**Defect formation energy, gap between filled and empty levels and maximum shift of a host atom of point defects in crystals that contain tin**

Using PBE+D3(BJ) in GPAW 26.7.0, we calculated the defect formation energy, gap between filled and empty levels and maximum shift of a host atom of 6 point defects in crystals that contain tin, and the results are listed below.

| crystal | crystal structure | defect | defect formation energy (eV) | gap between filled and empty levels (eV) | max. shift of a host atom (Å) |
|---|---|---|---|---|---|
| ZrSnS4 | P-3m1 | Zr interstitial, cell of 25 atoms | -2.36 | 0.000 | 0.372 |
| ZrSnSe2S2 | Pm | Sn-on-Se antisite (next to 2 Sn and 1 Zr), cell of 24 atoms | 0.62 | 0.000 | 0.416 |
| PtSnS4 | P2/m | S interstitial, cell of 25 atoms | 1.90 | 0.203 | 1.377 |
| Sn4Se7S | Pm | S-on-Sn antisite (site 3 of 4), cell of 24 atoms | 2.23 | 0.529 | 0.119 |
| SnSe2 | CdI2 type | Sn-on-Se antisite, cell of 27 atoms | 2.53 | 0.000 | 0.219 |
| SnS2 | CdI2 type | Sn interstitial, cell of 28 atoms | 2.99 | 0.000 | 0.476 |

At the top end of the maximum shift of a host atom range sits the S interstitial in PtSnS4 with 1.377 Å, and at the bottom end sits the S-on-Sn antisite in Sn4Se7S with 0.119 Å. For these crystals, gap between filled and empty levels and maximum shift of a host atom do not follow each other in any clear way. Splitting the table, the 3 entries that contain selenium come out at a mean maximum shift of a host atom of 0.251 Å, compared with 0.742 Å for the remainder.